Crystals of space group I-4: volume per atom, Poisson's ratio, shear modulus and density

The table below lists the volume per atom, Poisson's ratio, shear modulus and density of 13 crystals of space group I-4, all calculated with PET-MAD-S 1.6 in UPET.

| crystal | volume per atom (Å³) | Poisson's ratio | shear modulus (GPa) | density (g/cm³) |
|---|---|---|---|---|
| Al4GaSb5 | 29.43 | 0.28 | 26 | 4.4 |
| CaMgInAgSe4 | 29.19 | 0.40 | 10 | 4.3 |
| AlGaHgSe4 | 26.19 | 0.26 | 21 | 5.6 |
| MgAg2GeSe4 | 25.80 | 0.37 | 13 | 5.1 |
| Zn2GeSnAs4 | 23.93 | 0.25 | 36 | 5.4 |
| AlGaCuSe4 | 23.62 | 0.30 | 19 | 4.8 |
| Al4GaAs5 | 22.91 | 0.25 | 40 | 4.0 |
| Al4GaP5 | 20.47 | 0.25 | 48 | 2.7 |
| BaCdW2O8 | 14.53 | 0.45 | 9 | 7.1 |
| Ge5SnN8 | 11.88 | 0.29 | 94 | 5.9 |
| AlGa4N5 | 11.18 | 0.25 | 115 | 5.6 |
| Al4GaN5 | 10.63 | 0.23 | 128 | 3.9 |
| BPO4 | 10.57 | 0.10 | 63 | 2.8 |

There is a tendency here: the higher the shear modulus, the lower the Poisson's ratio. It does not hold for every pair. Not every pair follows this. The Poisson's ratio of Ge5SnN8 (0.29) is higher than that of Zn2GeSnAs4 (0.25), even though Ge5SnN8 has a higher shear modulus, 94 GPa against 36 GPa.

Comparing AlGa4N5 with BPO4 gives another counter-example. Of the two, AlGa4N5 has the higher shear modulus, 115 GPa rather than 63 GPa, and yet the Poisson's ratio of AlGa4N5, 0.25, is higher than the 0.10 found for BPO4. Of the crystals in the table, Al4GaN5 has the highest shear modulus, at 128 GPa, and BaCdW2O8 has the lowest, at 9 GPa. The 3 crystals that contain nitrogen have a mean shear modulus of 112 GPa, while the rest have a mean of 28 GPa.